**Calculated values of band gaps across crystals that contain oxygen**

What follows is a table of band gaps for 14 crystals that contain oxygen, computed with SIESTA at the WC level. The calculations start from crystal structures that had previously been relaxed with PBEsol. The mean atomic mass is included for reference and comes from the formula, not from the calculations.

| crystal | structure | band gap (eV) | mean atomic mass (u) |
|---|---|---|---|
| Sr2TiFeO6 | P4/mmm | 0.000 | 37 |
| SrCaZrRuO6 | I-4 | 0.000 | 42 |
| La2AlRuO6 | P4/mmm | 0.000 | 50 |
| CuWPb2O6 | Fm-3m | 0.000 | 76 |
| LaIn2BiO6 | P-3m1 | 1.467 | 67 |
| Ga2CdO4 | spinel | 1.679 | 45 |
| SrZrAl2O6 | P4/mmm | 1.700 | 33 |
| SnSiO4 | P2_1/c | 1.889 | 35 |
| Mg3Zn2O5 | I4/mmm | 2.180 | 28 |
| ZrTiPb2O6 | Pmm2 | 2.259 | 65 |
| LaScO3 | cubic perovskite | 2.759 | 46 |
| HfSnO4 | Pnc2 | 2.881 | 60 |
| CaHf2PbO6 | Pmm2 | 3.207 | 70 |
| Sr2ZrHfO6 | Pmm2 | 3.417 | 54 |

No clear trend connects the mean atomic mass with the band gap here. Taken together, the 3 crystals in the table that contain hafnium reach a mean band gap of 3.168 eV, while the others average 1.267 eV.